Crystals of space group R3 and their Young's modulus, refractive index and lattice parameter c

The following table gives the Young's modulus, refractive index and lattice parameter c of 8 crystals of space group R3, as calculated with LDA in VASP.

| crystal | Young's modulus (GPa) | long-wavelength refractive index | c (Å) |
|---|---|---|---|
| MgZnSi2O6 | 282 | 1.855 | 13.5406 |
| LuAl2GaO6 | 256 | 1.970 | 13.2392 |
| AlGa2InO6 | 253 | 2.037 | 13.4552 |
| MgZnGe2O6 | 231 | 1.981 | 13.6643 |
| AlIn3O6 | 215 | 2.113 | 13.9281 |
| YSc2InO6 | 195 | 2.161 | 14.2435 |
| MgZnSn2O6 | 184 | 2.054 | 13.9252 |
| Li2NbBiO6 | 87 | 2.366 | 13.9670 |

A tendency was apparent for the Young's modulus to be lower in crystals whose refractive index was higher. This did not hold for AlGa2InO6 and MgZnGe2O6. The refractive index of AlGa2InO6, 2.037, exceeded that of MgZnGe2O6, 1.981, but the Young's modulus of AlGa2InO6 was higher, at 253 GPa against 231 GPa.

The series MgZnSi2O6 282 GPa, MgZnGe2O6 231 GPa, MgZnSn2O6 184 GPa showed a Young's modulus that fell with each step down the group. Among these crystals, Li2NbBiO6 had the lowest Young's modulus (87 GPa) and MgZnSi2O6 the highest (282 GPa).